**Films with (10-10) faces: density of states near the Fermi level and work function**

In SIESTA 5.4.2, with revPBE, the density of states near the Fermi level and work function were calculated for 7 films with (10-10) faces, and the table reports the results. Relaxation of the crystal structures had been done beforehand with PBE.

```
crystal	crystal structure	film	DOS within 0.2 eV of the Fermi level (states/eV per atom)	work function (eV)
ZnCo(10-10)	P6/mmm	11.3 Å	0.8	4.12
Nb2C(10-10)	CdI2 type	10.9 Å	0.6	2.58
Al5W(10-10)	P6_322	4.3 Å	0.7	4.19
Ni3Au(10-10)	–	9 Å, Au at the surface	1.6	5.06
HfTi2C3(10-10)	P-3m1	8.2 Å	0.6	3.51
Ta2VC3(10-10)	P-3m1	5.4 Å	0.4	3.82
Cu5W(10-10)	P6_322	7.8 Å	0.8	3.83
```

At 5.06 eV, the work function of Ni3Au(10-10) is the largest in the set. That of Nb2C(10-10), 2.58 eV, is the smallest. Taken over the whole table, a larger work function is mostly found together with a higher density of states near the Fermi level. An exception is Nb2C(10-10) against Ta2VC3(10-10): Nb2C(10-10) has the higher density of states near the Fermi level of the two (0.6 states/eV per atom against 0.4 states/eV per atom), yet its work function of 2.58 eV is smaller than that of Ta2VC3(10-10) (3.82 eV).